We calculated the minimum direct gap, electron affinity and ionisation energy of 16 films that contain hydrogen with r2SCAN, using VASP 6.6.1. The results are summarized in the table. The crystal structures had been relaxed with PBE before these calculations.

| crystal | crystal structure | film | minimum direct gap (eV) | electron affinity (eV) | ionisation energy (eV) |
|---|---|---|---|---|---|
| KBH4(110) | F-43m | 4.7 Å | 6.259 | 0.8 | 7.03 |
| Sr3H4Br2(111) | – | 10 Å, Br at the surface | 3.682 | 4.6 | 7.02 |
| RbBH4(001) | F-43m | 13.9 Å | 6.376 | 0.5 | 6.86 |
| Sr3H4Cl2(111) | – | 10 Å, Cl at the surface | 3.747 | 4.3 | 6.74 |
| AlH3(010) | Pnnm | 11.1 Å | 3.406 | 3.2 | 6.55 |
| Li2HIO(001) | Pnma | 9.9 Å | 4.371 | 1.7 | 6.02 |
| Sr3H2F4(111) | – | 10 Å, H at the surface | 5.209 | 0.9 | 5.85 |
| MgH2(001) | rutile | 15.0 Å | 4.700 | 1.7 | 5.71 |
| LiMgH3(11-20) | R3c | 9.9 Å | 3.886 | 2.2 | 5.68 |
| CaHF(110) | half-Heusler | 11.6 Å | 4.888 | 0.6 | 5.12 |
| Si3H(111) | – | 10 Å, H-capped, H at the surface | 2.086 | 3.6 | 4.99 |
| Sr2H3I(11-20) | P-3m1 | 4.2 Å | 3.551 | 1.2 | 4.79 |
| Ge3H(0001) | – | 10 Å, H-capped, H at the surface | 0.375 | 4.2 | 4.53 |
| SrH2(111) | – | 10 Å, H at the surface | 3.369 | 2.4 | 4.38 |
| K2HCl(11-20) | R-3m | 6.4 Å | 3.464 | 0.6 | 4.02 |
| CsH(110) | CsCl type | 13.6 Å | 3.215 | 0.4 | 2.97 |

Among these crystals, RbBH4(001) has the largest minimum direct gap (6.376 eV) and Ge3H(0001) the smallest (0.375 eV). On the whole, the ionisation energy and the minimum direct gap rise together: a higher ionisation energy mostly goes with a larger minimum direct gap. One exception is Sr3H4Br2(111). Its ionisation energy of 7.02 eV is higher than the 5.85 eV of Sr3H2F4(111), but its minimum direct gap, 3.682 eV, is smaller than that of Sr3H2F4(111), 5.209 eV. A similar ionisation energy does not mean a similar minimum direct gap. For KBH4(110) and Sr3H4Br2(111), the ionisation energy is 7.03 eV and 7.02 eV, while the minimum direct gap is 6.259 eV and 3.682 eV.